The table lists the formation energy, longitudinal speed of sound and Poisson's ratio of 9 crystals that contain magnesium, calculated with MACE-MPA-0+D3(BJ) in MACE.

```
crystal        structure  formation energy (eV/atom)  longitudinal speed of sound (km/s)  Poisson's ratio
LaMg2TaO6            R-3                      -3.117                                6.52            0.282
Mg4ZrTiO8           C2/m                      -3.106                                8.17            0.301
Mg3Be2O5            Imm2                      -2.753                                8.21            0.298
Mg3CdO4            P-43m                      -2.384                                6.24            0.345
MgZn3Hg2O6            C2                      -1.352                                4.46            0.393
Mg5ZnHg2Te4S4         P1                      -0.771                                3.44            0.373
Mg2Cd6Te3Se4S         Cm                      -0.634                                3.46            0.366
MgZn5Hg2Te4S4         P1                      -0.500                                3.43            0.366
MgBeCd2Te4            Cm                      -0.400                                3.53            0.367
```

Crystals with a higher Poisson's ratio mostly had a higher formation energy as well. MgZn3Hg2O6 and MgZn5Hg2Te4S4 went against this. MgZn3Hg2O6 had the higher Poisson's ratio, 0.393 against 0.366, but its formation energy, -1.352 eV/atom, was lower than the -0.500 eV/atom of MgZn5Hg2Te4S4. The mean Poisson's ratio was 0.377 for the 3 crystals that contain zinc, against 0.327 for the rest.